Computed mean nearest-neighbour distance and density for a set of crystals of space group P2/m

Calculations with optB88-vdW in SIESTA yielded the mean nearest-neighbour distance and density of 16 crystals of space group P2/m, which are listed below. The values of the mean atomic mass derive from the formula of each crystal, not from the calculations.

| crystal | mean nearest-neighbour distance (Å) | mean atomic mass (u) | density (g/cm³) |
|---|---|---|---|
| BaSrP4O12 | 1.831 | 30.05 | 4.261 |
| Cd4SiSnO8 | 2.070 | 51.74 | 6.975 |
| HfTiV2N4 | 2.118 | 48.03 | 8.124 |
| HfTiTa2N4 | 2.197 | 80.54 | 12.385 |
| ReSnS4 | 2.444 | 72.19 | 5.746 |
| TiSeS | 2.484 | 52.97 | 4.233 |
| TaNbS4 | 2.486 | 67.02 | 5.643 |
| TiSnSe2S2 | 2.538 | 64.77 | 4.619 |
| Zr2HfTaS8 | 2.539 | 66.53 | 5.067 |
| ZrHfS4 | 2.560 | 66.33 | 4.874 |
| ReSnSe4 | 2.589 | 103.47 | 6.999 |
| SnSeS | 2.698 | 76.58 | 5.047 |
| TiTa2W3 | 2.764 | 160.21 | 15.880 |
| ReSnTe4 | 2.779 | 135.89 | 7.555 |
| LaAlAu3Si | 2.798 | 130.81 | 10.738 |
| Bi2Te2Se | 3.039 | 150.43 | 7.404 |

The mean nearest-neighbour distance ranges from 1.831 Å for BaSrP4O12 to 3.039 Å for Bi2Te2Se. For most of the crystals, a higher mean atomic mass goes together with a larger mean nearest-neighbour distance. An exception is HfTiTa2N4: its mean atomic mass (80.54 u) is higher than that of ZrHfS4 (66.33 u), yet its mean nearest-neighbour distance (2.197 Å) is smaller than that of ZrHfS4 (2.560 Å). The mean nearest-neighbour distance increases with each step down the group, as seen in the series ReSnS4 2.444 Å, ReSnSe4 2.589 Å, ReSnTe4 2.779 Å.

The present calculations give no indication of whether every crystal considered can be synthesised. Some exist only as hypothetical structures.